**Calculated substitution energy and change in volume per atom of point defects in crystals that contain tellurium**

Below you will find 14 point defects in crystals that contain tellurium. Their substitution energy and change in volume per atom were computed with PBEsol in VASP 6.6.1.

| crystal | crystal structure | defect | substitution energy (eV) | change in volume (%) |
|---|---|---|---|---|
| AlCuTe2 | R-3m | Pb-doped, cell of 28 atoms | -0.051 | 3.93 |
| ZnCu2GeTe4 | I-42m | Mn-doped, cell of 32 atoms | 0.637 | 1.37 |
| KPTeH2O3 | Cm | As-doped, cell of 32 atoms | 2.520 | 1.24 |
| HgZnTe2 | P6_3mc | Ga-doped, cell of 32 atoms | 0.775 | 1.10 |
| TeSe5 | P1 | Bi-doped, cell of 30 atoms | -0.178 | 1.08 |
| CdPbTe2 | R-3m | Br-doped, cell of 28 atoms | -0.862 | 0.55 |
| Pb2TeS | P4/mmm | I-doped, cell of 32 atoms | -0.001 | 0.53 |
| PtTe | NiAs type | Li-doped, cell of 32 atoms | -1.115 | 0.11 |
| MgHg2Te2S | P3m1 | V-doped, cell of 24 atoms | 2.044 | -0.14 |
| Hg2TeSe | P3m1 | Al-doped, cell of 36 atoms | -0.636 | -0.34 |
| AgBiTe2 | R-3m | Sb-doped, cell of 28 atoms | 0.594 | -0.59 |
| Mg2Zn2Te3Se | Pm | P-doped, +2% biaxial strain in the (001) plane, cell of 32 atoms | 1.663 | -1.39 |
| CdHgTeS | R3m | As-doped, cell of 28 atoms | 1.110 | -1.84 |
| GaInTe2 | R-3m | Ni-doped, cell of 28 atoms | 0.553 | -3.37 |

Among these crystals, As-doped KPTeH2O3 has the highest substitution energy (2.520 eV) and Li-doped PtTe the lowest (-1.115 eV). In this table there is no clear relation between substitution energy and change in volume per atom. For the defect energies, atoms are exchanged with the pure elements, and the defects are neutral.